# Lattice parameter a and density for a set of crystals of space group P3m1 that contain selenium

We calculated the lattice parameter a and density of 9 crystals of space group P3m1 that contain selenium with SevenNet-0+D3(BJ) in SevenNet 0.13.0 and give the results in the table. The mean atomic mass is read off the formula, so it does not depend on the calculations.

| crystal | a (Å) | mean atomic mass (u) | density (g/cm³) |
|---|---|---|---|
| WSeS | 3.220 | 98 | 8.711 |
| Mo2TeSe3 | 3.340 | 93 | 7.263 |
| Mo2Te2SeS | 3.365 | 93 | 7.191 |
| WMoTe2Se2 | 3.395 | 115 | 8.553 |
| TiSn3Se4S4 | 3.680 | 71 | 5.180 |
| Ga3InSe2S2 | 3.756 | 68 | 4.641 |
| Ga6In2Te3Se5 | 3.956 | 89 | 5.306 |
| Zn3CdSe2S2 | 3.958 | 66 | 4.914 |
| Bi5SbTe5Se4 | 4.242 | 141 | 7.614 |

Crystals with a higher mean atomic mass mostly have a higher density as well, though not in every case. Compare Bi5SbTe5Se4 and WSeS: the mean atomic mass is 141 u for Bi5SbTe5Se4 and 98 u for WSeS, while the density is 7.614 g/cm³ and 8.711 g/cm³. So here the higher mean atomic mass goes with the lower density. Why is Bi5SbTe5Se4 less dense than WSeS when its atoms are heavier? Its volume per atom is 30.8 Å³, compared with 18.7 Å³ for WSeS. Since density is mean atomic mass over volume per atom, this difference in volume decides the matter. The 3 crystals that contain molybdenum have a mean density of 7.669 g/cm³, the others one of 6.061 g/cm³. The density is highest for WSeS (8.711 g/cm³) and lowest for Ga3InSe2S2 (4.641 g/cm³).